This table holds calculated electron affinity, ionisation energy, surface energy and mean nearest-neighbour distance for 14 films that contain aluminium. The calculations used PBE and were run in VASP.

| crystal | crystal structure | film | electron affinity (eV) | ionisation energy (eV) | surface energy (J/m²) | mean nearest-neighbour distance (Å) |
|---|---|---|---|---|---|---|
| Al2GaP2N(100) | I-4m2 | 7.3 Å | 4.132 | 4.98 | 0.8 | 2.1107 |
| Al3In2Sb4As(11-20) | R3m | 6.7 Å | 4.616 | 4.88 | 0.4 | 2.6719 |
| ScAlO3(001) | C2/m | 19.2 Å | 2.250 | 6.05 | 0.9 | 1.9323 |
| LaAlO3(100) | I4/mcm | 5.4 Å | 2.106 | 5.66 | 1.0 | 1.9584 |
| Al3Ga2InSb6(10-10) | P31m | 20.0 Å | 3.982 | 4.62 | 0.4 | 2.6947 |
| AlIn2As3(010) | Cc | 12.8 Å | 4.172 | 5.02 | 0.6 | 2.5356 |
| GaAlN2(11-20) | R3m | 9.5 Å | 3.732 | 5.66 | 2.0 | 1.8750 |
| AlB2N3(010) | Cm | 4.0 Å | 4.182 | 5.19 | 2.1 | 1.5481 |
| AlN(110) | zinc blende | 9.3 Å | 3.083 | 5.66 | 2.2 | 1.8552 |
| AlGa4Sb5(11-20) | R3m | 6.6 Å | 4.533 | 4.65 | 0.5 | 2.6876 |
| Al4SbAsP2(010) | Cm | 8.1 Å | 4.223 | 5.34 | 0.6 | 2.4088 |
| Al4Sb2AsP(11-20) | R3m | 6.3 Å | 4.942 | 5.07 | 0.6 | 2.5090 |
| Al3As2P(11-20) | P3m1 | 6.0 Å | 5.059 | 5.41 | 0.8 | 2.4094 |
| AlGaPN(11-20) | P3m1 | 10.6 Å | 4.639 | 5.05 | 0.3 | 2.0003 |

The ionisation energy ranges from 4.62 eV for Al3Ga2InSb6(10-10) to 6.05 eV for ScAlO3(001). In most cases, the crystal with the higher ionisation energy has the smaller mean nearest-neighbour distance. An exception: LaAlO3(100) has a higher ionisation energy than AlB2N3(010) (5.66 eV against 5.19 eV), yet its mean nearest-neighbour distance of 1.9584 Å is larger than the 1.5481 Å of AlB2N3(010). AlIn2As3(010) and AlGaPN(11-20) have nearly the same ionisation energy, 5.02 eV and 5.05 eV. Their mean nearest-neighbour distances differ clearly: 2.5356 Å against 2.0003 Å.